### Computed values of bulk modulus and basal-plane phonon-limited resistivity at 300 K for crystals that contain copper

I used the unnamed code with PBEsol to calculate the bulk modulus and basal-plane phonon-limited resistivity at 300 K of 12 crystals that contain copper. The table collects the results.

| crystal | bulk modulus (GPa) | basal-plane phonon-limited resistivity at 300 K (μΩ cm) |
|---|---|---|
| BaAl3Cu (I4mm) | 62 | 20.4 |
| SrCuPdGe2 (I-4m2) | 86 | 28.8 |
| Al3CuAg (P3m1) | 101 | 11.2 |
| TiAl5Cu (P4/mmm) | 107 | 21.5 |
| CuAuGe2 (P-3m1) | 108 | 14.4 |
| InCu6Sn (P-6m2) | 129 | 7.2 |
| CuO (P4_2/mmc) | 164 | 42.8 |
| Al3NiCuPt (P4mm) | 165 | 11.2 |
| Ti2Al2Cu2PdPt (P-4m2) | 170 | 84.5 |
| Cu2Ir (CdI2 type) | 233 | 9.6 |
| CuRu3 (P-6m2) | 278 | 8.5 |
| CuIr2 (I4/mcm) | 284 | 163.6 |

No crystal here has a basal-plane phonon-limited resistivity at 300 K above that of CuIr2 (163.6 μΩ cm) or below that of InCu6Sn (7.2 μΩ cm). Sorting the crystals by basal-plane phonon-limited resistivity at 300 K does not bring their bulk modulus into any recognisable order.